The following 11 films with (110) faces are listed with their work function and net spin moment per atom, as calculated with r2SCAN in the program VASP. Before these calculations, the structures were relaxed with a different method, PBEsol.

| crystal | crystal structure | film | work function (eV) | net moment per atom (μB) |
|---|---|---|---|---|
| Fe4Ni(110) | I4/m | 4.4 Å | 3.98 | 2.60 |
| Ni(110) | fcc | 4.9 Å | 4.27 | 0.77 |
| MnPd(110) | CsCl type | 17.4 Å | 4.47 | 2.29 |
| MnNi2Sn(110) | Heusler | 4.2 Å | 4.48 | 1.30 |
| Co2Ni(110) | I4/mmm | 8.6 Å | 4.55 | 1.50 |
| Fe3Ni5Ru2(110) | – | 9 Å, Ru at the surface | 4.78 | 1.60 |
| AlFe3(110) | Fm-3m | 8.0 Å | 4.78 | 1.85 |
| FeCo2Si(110) | Heusler | 5.9 Å | 4.81 | 1.40 |
| Fe2CoNi(110) | P4/mmm | 6.1 Å | 4.84 | 2.16 |
| Fe(110) | bcc | 5.9 Å | 4.96 | 2.74 |
| NiPt(110) | P4/mmm | 9.5 Å | 5.25 | 0.64 |

The largest net spin moment per atom in the table belongs to Fe(110) (2.74 μB), the smallest to NiPt(110) (0.64 μB). The net spin moment per atom does not follow the work function in any clear way for these crystals. Although their work function is almost identical, at 4.47 eV for MnPd(110) and 4.48 eV for MnNi2Sn(110), the two differ clearly in net spin moment per atom, with 2.29 μB and 1.30 μB.